### Calculated Young's modulus, Debye temperature, formation energy and elastic constant C13 for crystals of space group P4/mmm

Values of Young's modulus, Debye temperature, formation energy and elastic constant C13 for 9 crystals of space group P4/mmm follow. They were calculated with PBE in GPAW.

| crystal | Young's modulus (GPa) | elastic Debye temperature (K) | formation energy (eV/atom) | C13 (GPa) |
|---|---|---|---|---|
| YPbPTe | 86.7 | 247.58 | -0.759 | 14 |
| CaMgTi2P4 | 127.7 | 496.27 | -0.743 | 37 |
| Al2CoRu | 272.8 | 558.35 | -0.598 | 134 |
| NbVC2 | 499.9 | 833.00 | -0.487 | 119 |
| Sn2TeS | 68.1 | 235.74 | -0.258 | 8 |
| TaCrC2 | 451.3 | 639.59 | -0.218 | 99 |
| Ge2SeS | 111.0 | 361.14 | -0.208 | 9 |
| CoRu2W | 411.2 | 478.59 | -0.026 | 238 |
| PdIr | 300.9 | 355.52 | 0.196 | 201 |

Crystals with a higher Debye temperature mostly have a higher Young's modulus. CaMgTi2P4 is an exception: its Debye temperature is higher than that of PdIr (496.27 K against 355.52 K), yet its Young's modulus is lower (127.7 GPa against 300.9 GPa).

Likewise, Al2CoRu has a higher Debye temperature than CoRu2W (558.35 K against 478.59 K), and its Young's modulus (272.8 GPa) is nonetheless lower than that of CoRu2W (411.2 GPa). Of all entries, NbVC2 has the highest Debye temperature and Sn2TeS the lowest Debye temperature, at 833.00 K and 235.74 K. With Debye temperature values of 361.14 K and 355.52 K, Ge2SeS and PdIr are close, yet their Young's modulus differs clearly: 111.0 GPa against 300.9 GPa.